# Crystals of space group Fmm2: calculated density and mean nearest-neighbour distance

Calculated values of the density and mean nearest-neighbour distance are reported for 18 crystals of space group Fmm2. Quantum ESPRESSO was used throughout, with PBEsol as the method. The mean atomic mass was obtained from the formula and not from the calculations.

| crystal | density (g/cm³) | mean atomic mass (u) | mean nearest-neighbour distance (Å) |
|---|---|---|---|
| WMoO5 | 4.855 | 51.4 | 1.8654 |
| AlB3As2P2 | 3.854 | 33.9 | 2.0578 |
| FeCoNi2B2 | 8.245 | 42.3 | 2.1057 |
| Hf4TaNb2VN8 | 12.117 | 77.7 | 2.1814 |
| Ta4C3N | 14.450 | 96.7 | 2.2324 |
| Si3Ge | 2.988 | 39.2 | 2.3603 |
| Si3Sn | 3.439 | 50.7 | 2.4132 |
| Si3Pb | 4.743 | 72.9 | 2.4241 |
| Si2GeSn | 4.073 | 61.9 | 2.4435 |
| CuAg2SbSe4 | 5.955 | 89.6 | 2.4589 |
| In8AsP7 | 4.877 | 75.6 | 2.5501 |
| Ru | 12.477 | 101.1 | 2.5757 |
| Ca12BiSb3P2O3 | 3.865 | 55.5 | 2.5947 |
| CsRbPt3S4 | 6.756 | 103.5 | 2.6201 |
| Al3InPd2 | 6.695 | 68.1 | 2.6288 |
| Na4Mg2SeS3 | 2.060 | 31.6 | 2.6424 |
| Ag2AuSn3 | 10.098 | 128.1 | 2.8314 |
| In2AgSn2 | 8.052 | 115.0 | 2.9915 |

The lowest density is obtained for Na4Mg2SeS3, with 2.060 g/cm³, and the highest for Ta4C3N, with 14.450 g/cm³. In most cases, the mean atomic mass is higher where the density is higher. An exception is found for FeCoNi2B2 and Si3Pb. The density of FeCoNi2B2 is higher (8.245 g/cm³ against 4.743 g/cm³), yet its mean atomic mass is lower (42.3 u against 72.9 u). For Si3Pb, a higher mean atomic mass is found than for FeCoNi2B2, yet its density is lower. The reason is the volume per atom, which amounts to 25.51 Å³ for Si3Pb and 8.52 Å³ for FeCoNi2B2. Because the density is the ratio of mean atomic mass to volume per atom, the larger volume of Si3Pb accounts for the difference. A further exception is found for Hf4TaNb2VN8 and CsRbPt3S4. Although the density of Hf4TaNb2VN8 is higher (12.117 g/cm³ against 6.756 g/cm³), its mean atomic mass is lower (77.7 u against 103.5 u). Although the atoms of CsRbPt3S4 are heavier, CsRbPt3S4 is less dense than Hf4TaNb2VN8. This is explained by the larger volume per atom of CsRbPt3S4, 25.45 Å³ against 10.65 Å³, since the density is given by the mean atomic mass divided by the volume per atom. A steady increase of the density is observed down the group in the series Si3Ge 2.988 g/cm³, Si3Sn 3.439 g/cm³, Si3Pb 4.743 g/cm³.